The maximum gap near the Fermi level and outward shift of the neighbours shown for the following 7 point defects in crystals that contain germanium were obtained by calculation, with PBE as the method and VASP as the code.

```
crystal    crystal structure                                                     defect  max. gap near the Fermi level (eV)  mean outward shift of neighbours (Å)
SiGeSnN4              P2_1/m                        Ge-on-Sn antisite, cell of 28 atoms                                 1.5                                -0.134
SiGeSn2O8               C2/m  O vacancy (next to 1 Ge, 1 Si and 1 Sn), cell of 35 atoms                                 1.6                                -0.112
CsRbGeF6               F-43m                        Cs-on-Rb antisite, cell of 36 atoms                                 6.0                                 0.045
Zr2SiGeO8               Cmm2                  O vacancy (site 3 of 4), cell of 23 atoms                                 2.5                                -0.085
SiGe3O8                 Immm                  O vacancy (site 2 of 3), cell of 35 atoms                                 2.2                                -0.169
SiGeO4                  P2_1                               Si vacancy, cell of 23 atoms                                 2.1                                -0.205
HfGeO4                I4_1/a                        Hf-on-Ge antisite, cell of 24 atoms                                 4.2                                 0.172
```

As a rule, the outward shift of the neighbours is larger where the maximum gap near the Fermi level is larger, though the trend is not strict. Compare the O vacancy in SiGe3O8 with the O vacancy in SiGeSn2O8: the maximum gap near the Fermi level is 2.2 eV for the O vacancy in SiGe3O8 and 1.6 eV for the O vacancy in SiGeSn2O8, so the O vacancy in SiGe3O8 has the larger maximum gap near the Fermi level. Its outward shift of the neighbours, however, is smaller, -0.169 Å against -0.112 Å. The Si vacancy in SiGeO4 and the Ge-on-Sn antisite in SiGeSnN4 also run against the tendency: the Si vacancy in SiGeO4 has the larger maximum gap near the Fermi level (2.1 eV against 1.5 eV), yet its outward shift of the neighbours is smaller (-0.205 Å against -0.134 Å).